The density of states near the Fermi level, mean nearest-neighbour distance and density of 7 crystals of space group Pmc2_1 in this table come from PBE calculations in SIESTA 5.4.2.

```
crystal,DOS within 0.2 eV of the Fermi level (states/eV per atom),mean nearest-neighbour distance (Å),density (g/cm³)
Pt2SiGe,0.246,2.4651,12.475
Pt2SiSn,0.269,2.4638,12.158
TiPtSiGe,0.664,2.5344,8.690
ZrTaSi2,0.433,2.5544,8.254
Te,0.592,3.2053,6.280
ZrTiSi2,0.308,2.5525,4.908
ScVSi2,0.380,2.4976,4.074
```

Te has the largest mean nearest-neighbour distance in the table, 3.2053 Å, and Pt2SiSn the smallest, 2.4638 Å. The density of states near the Fermi level and the mean nearest-neighbour distance tend to rise together: a higher density of states near the Fermi level mostly comes with a larger mean nearest-neighbour distance. Compare TiPtSiGe and ZrTaSi2: the density of states near the Fermi level is higher for TiPtSiGe (0.664 states/eV per atom, against 0.433 states/eV per atom), but the mean nearest-neighbour distance is smaller (2.5344 Å, against 2.5544 Å). PBE tends to overestimate volumes slightly, so the densities here are likely slightly too low.